For 7 carbon vacancies, the maximum gap near the Fermi level, maximum atomic spin moment and defect formation energy were calculated with PBE, using VASP 6.6.1. The results are given in the following table.

| crystal | crystal structure | defect | max. gap near the Fermi level (eV) | max. spin moment of an atom (μB) | defect formation energy (eV) |
|---|---|---|---|---|---|
| MgCO3 | R-3c | C vacancy, cell of 39 atoms | 3.17 | 1.020 | 9.97 |
| C | diamond | C vacancy, cell of 31 atoms | 1.91 | 0.258 | 6.40 |
| FeAgC2O6 | R-3 | C vacancy, cell of 29 atoms | 0.46 | 2.908 | 4.93 |
| Si4SnC5 | I-4m2 | C vacancy (site 1 of 3), cell of 49 atoms | 1.06 | 0.115 | 4.51 |
| SiC | I-4m2 | C vacancy, +1% biaxial strain in the (001) plane, cell of 31 atoms | 1.29 | 0.113 | 4.13 |
| GeSiC2 | R3m | C vacancy (next to 3 Ge and 1 Si), cell of 27 atoms | 1.61 | 0.169 | 3.25 |
| Al4C3 | R-3m | C vacancy (6-fold site), cell of 48 atoms | 0.53 | 0.045 | 3.00 |

The maximum atomic spin moment ranges from 0.045 μB for the C vacancy in Al4C3 to 2.908 μB for the C vacancy in FeAgC2O6. A larger maximum atomic spin moment mostly goes together with a higher defect formation energy in this table. One departure from this concerns the C vacancy in FeAgC2O6 and the C vacancy in MgCO3. Although the maximum atomic spin moment of the C vacancy in FeAgC2O6 is larger, at 2.908 μB against 1.020 μB, its defect formation energy is lower, at 4.93 eV against 9.97 eV. For the 3 entries that contain silicon, the mean maximum atomic spin moment comes to 0.132 μB. The rest of the table averages 1.058 μB.

All defects are taken as neutral. Their energies are given for exchange of atoms with the pure elements.